## Results for crystals of space group P2/c: minimum optical phonon frequency and lattice parameter c

For 10 crystals of space group P2/c, minimum optical phonon frequency and lattice parameter c were calculated with PET-OMAD-S in UPET 0.3.1. The table sums up what came out. Mean atomic mass is listed for reference only. It comes from the formula, not from the calculations.

| crystal | min. optical phonon at Γ (cm⁻¹) | c (Å) | mean atomic mass (u) |
|---|---|---|---|
| Mg2ZnSn2 | 24.7 | 6.37 | 70 |
| In2AuSb2 | 26.1 | 6.49 | 134 |
| MgWS4 | 50.6 | 5.99 | 56 |
| YTaS4 | 76.3 | 6.43 | 66 |
| HfTiSi4 | 85.9 | 4.84 | 56 |
| MgWO4 | 97.0 | 4.93 | 45 |
| TaInO4 | 104.8 | 5.16 | 60 |
| NbInO4 | 113.5 | 5.15 | 45 |
| NbGaO4 | 134.0 | 4.95 | 38 |
| NbAlO4 | 149.4 | 4.87 | 31 |

NbAlO4 comes out on top for minimum optical phonon frequency with 149.4 cm⁻¹, while Mg2ZnSn2 sits at the bottom with 24.7 cm⁻¹. In most cases a higher minimum optical phonon frequency goes along with a lower mean atomic mass. Compare TaInO4 with MgWS4: TaInO4 has the higher minimum optical phonon frequency, 104.8 cm⁻¹ against 50.6 cm⁻¹, and still its mean atomic mass is higher, 60 u against 56 u.